This table collects calculated bulk modulus, Debye temperature and formation energy for 9 crystals of space group P2_1/c. The calculations were carried out in MACE 0.3.16 with MACE-MPA-0+D3(BJ).

\begin{tabular}{lrrr}
\hline
crystal & bulk modulus (GPa) & elastic Debye temperature (K) & formation energy (eV/atom) \\
\hline
TeSeO6 & 120.57 & 578.5 & -0.6906 \\
NaTeHO4 & 16.02 & 241.0 & -1.3034 \\
CaBeO4 & 117.84 & 606.7 & -1.7271 \\
BaCaO4 & 88.85 & 352.5 & -2.1335 \\
ScTaPb2O6 & 161.82 & 376.0 & -2.5831 \\
ZrGeO4 & 191.49 & 616.6 & -2.6382 \\
Sr2TaBiO6 & 117.55 & 347.2 & -2.6947 \\
HfGeO4 & 193.94 & 531.8 & -2.7584 \\
HfO2 & 194.09 & 438.7 & -3.8022 \\
\hline
\end{tabular}

Of the crystals in the table, TeSeO6 has the highest formation energy (-0.6906 eV/atom) and HfO2 has the lowest formation energy (-3.8022 eV/atom). The data suggest that the formation energy tends to decrease as the bulk modulus increases, even if not every crystal follows this. TeSeO6 and BaCaO4 are a case where the tendency fails, since TeSeO6 has the higher bulk modulus (120.57 GPa compared with 88.85 GPa) but a formation energy that is higher (-0.6906 eV/atom compared with -2.1335 eV/atom).